# Calculated density of states near the Fermi level and mean nearest-neighbour distance of crystals that contain titanium

For 7 crystals that contain titanium, the density of states near the Fermi level and mean nearest-neighbour distance were calculated with PW91 in GPAW. The values are collected in the following table. The mean atomic mass follows from the chemical formula, so it does not depend on the calculations.

\begin{tabular}{lrrr}
\hline
crystal & DOS within 0.2 eV of the Fermi level (states/eV per atom) & mean nearest-neighbour distance (Å) & mean atomic mass (u) \\
\hline
TiAlNi2 (Heusler) & 0.868 & 2.5528 & 48.1 \\
Ti3NbSi4 (Pmmm) & 0.624 & 2.6012 & 43.6 \\
TiZn2Ni (Heusler) & 0.539 & 2.5995 & 59.3 \\
TiSi (I-4m2) & 0.403 & 2.5182 & 38.0 \\
TiMo2Si6 (C222) & 0.384 & 2.5374 & 45.4 \\
TiSi2 (Fddd) & 0.375 & 2.5450 & 34.7 \\
TiAl6W (P4/mmm) & 0.350 & 2.7023 & 49.2 \\
\hline
\end{tabular}

The density of states near the Fermi level and the mean atomic mass show no clear relation in this table. The highest density of states near the Fermi level in the table belongs to TiAlNi2 (0.868 states/eV per atom), the lowest to TiAl6W (0.350 states/eV per atom).